I ran PBEsol calculations in VASP for 11 crystals of space group Fm-3m, and the table gives the band gap and minimum optical phonon frequency that came out of them. I did not calculate the mean atomic mass. It comes directly from the chemical formula.

| crystal | mean atomic mass (u) | band gap (eV) | min. optical phonon at Γ (cm⁻¹) |
|---|---|---|---|
| Mg2FeH6 | 12.3 | 1.775 | 222.0 |
| Mg2OsH6 | 27.2 | 3.234 | 180.6 |
| Rb2SiF6 | 34.8 | 7.274 | 68.5 |
| Rb2MnF6 | 37.8 | 2.530 | 66.8 |
| Sr2TiGeO6 | 39.2 | 2.777 | 44.0 |
| Sr2AlSbO6 | 42.0 | 2.179 | -93.5 |
| Sr6SnO8 | 51.5 | 2.409 | 72.5 |
| LuAl2BiO6 | 53.4 | 2.418 | -294.8 |
| HgPb2TeO6 | 83.9 | 0.000 | -220.5 |
| K2LuCuI6 | 107.8 | 1.337 | -34.5 |
| Cs2PdI6 | 126.0 | 0.000 | 30.7 |

As a tendency, the minimum optical phonon frequency falls as the mean atomic mass rises in this table. The tendency does not hold for Cs2PdI6 and LuAl2BiO6. The mean atomic mass of Cs2PdI6 is 126.0 u and that of LuAl2BiO6 is 53.4 u, but the minimum optical phonon frequency of Cs2PdI6, 30.7 cm⁻¹, is higher than the -294.8 cm⁻¹ of LuAl2BiO6. If I take the 5 crystals that contain oxygen, their minimum optical phonon frequencies average -98.5 cm⁻¹. For the rest of the table the average is 89.0 cm⁻¹. The highest minimum optical phonon frequency in the table belongs to Mg2FeH6, at 222.0 cm⁻¹, and the lowest to LuAl2BiO6, at -294.8 cm⁻¹. As a rule, PBEsol gives band gaps that are smaller than measured ones. I follow the usual convention here and write imaginary phonon frequencies as negative numbers. Any negative value in the table therefore marks a structure that is not stable in this form.